### Table of distance to the site's neighbours and change in volume per atom for hafnium-doped crystals

The table covers 11 hafnium-doped crystals. For each one it lists the distance to the site's neighbours and change in volume per atom, as calculated in MACE with MACE-MPA-0.

| crystal | crystal structure | defect | mean distance to neighbours (Å) | change in volume (%) |
|---|---|---|---|---|
| ZrTiTaN3 | P3m1 | Hf-doped, cell of 24 atoms | 2.21 | 0.81 |
| Zr2VCoH6 | Amm2 | Hf-doped, cell of 30 atoms | 2.17 | -0.35 |
| Th3Y | Cu3Au type | Hf-doped, cell of 32 atoms | 3.50 | -1.24 |
| SrTiO3 | cubic perovskite | Hf-doped, cell of 35 atoms | 2.05 | 2.22 |
| Ba2ZrTiO6 | Fm-3m | Hf-doped, cell of 40 atoms | 2.11 | -0.45 |
| SrCa5 | C2/m | Hf-doped, cell of 36 atoms | 3.72 | -3.51 |
| ZrReSi | P-62m | Hf-doped, cell of 27 atoms | 2.87 | -0.26 |
| Ti2WMoSi4 | Pmm2 | Hf-doped, cell of 32 atoms | 2.88 | 2.41 |
| TiO2 | Pnma | Hf-doped, cell of 24 atoms | 2.07 | 2.68 |
| TiTaSi2Ge2 | C2 | Hf-doped, cell of 36 atoms | 2.93 | 0.76 |
| Sr3V2O8 | R-3m | Hf-doped, cell of 26 atoms | 1.93 | 3.57 |

Here change in volume per atom and distance to the site's neighbours tend to go in opposite directions: where the change in volume per atom is larger, the distance to the site's neighbours is mostly smaller. A counterexample is Hf-doped Ti2WMoSi4, which has a larger change in volume per atom than Hf-doped Ba2ZrTiO6 (2.41 % against -0.45 %) and still a distance to the site's neighbours that is larger (2.88 Å against 2.11 Å). If we sort the table by distance to the site's neighbours, Hf-doped SrCa5 comes out on top with 3.72 Å and Hf-doped Sr3V2O8 at the bottom with 1.93 Å.